**Table of minimum optical phonon frequency, electron mean free path at 300 K, maximum zone-centre phonon frequency without LO shift and density for crystals that contain sodium**

For 9 crystals that contain sodium, the minimum optical phonon frequency, electron mean free path at 300 K, maximum zone-centre phonon frequency without LO shift and density were computed with PBEsol using the unnamed code, and the results are given in the table.

```
crystal      structure  min. optical phonon at Γ (cm⁻¹)  electron mean free path at 300 K (nm)  max. phonon at Γ, no LO shift (cm⁻¹)  density (g/cm³)
NaCdSi          P4/nmm                            84.18                                     11                                249.31             4.03
NaZnGe          P4/nmm                            86.61                                     10                                195.54             4.49
NaIn             Fd-3m                            98.62                                     12                                173.68             4.68
NaIn2      cubic Laves                            27.72                                      5                                185.38             5.16
BaNaNb2O6       P4/mmm                            55.97                                     16                                744.26             5.68
NaAg2      cubic Laves                            63.51                                     27                                221.63             6.55
BaNaTa2O6       P4/mmm                            59.68                                     18                                776.10             7.94
NaAu2      cubic Laves                            59.71                                     19                                207.83            11.66
NaAu2           P6/mmm                            23.01                                     31                                184.20            12.42
```

The longest electron mean free path at 300 K belongs to NaAu2 (P6/mmm) (31 nm), the shortest to NaIn2 (5 nm). There is a general tendency for the electron mean free path at 300 K to be longer when the density is higher. The tendency does not hold for NaIn2 and NaCdSi: NaIn2 has the higher density of the two, 5.16 g/cm³ against 4.03 g/cm³, but its electron mean free path at 300 K, 5 nm, is shorter than that of NaCdSi, 11 nm.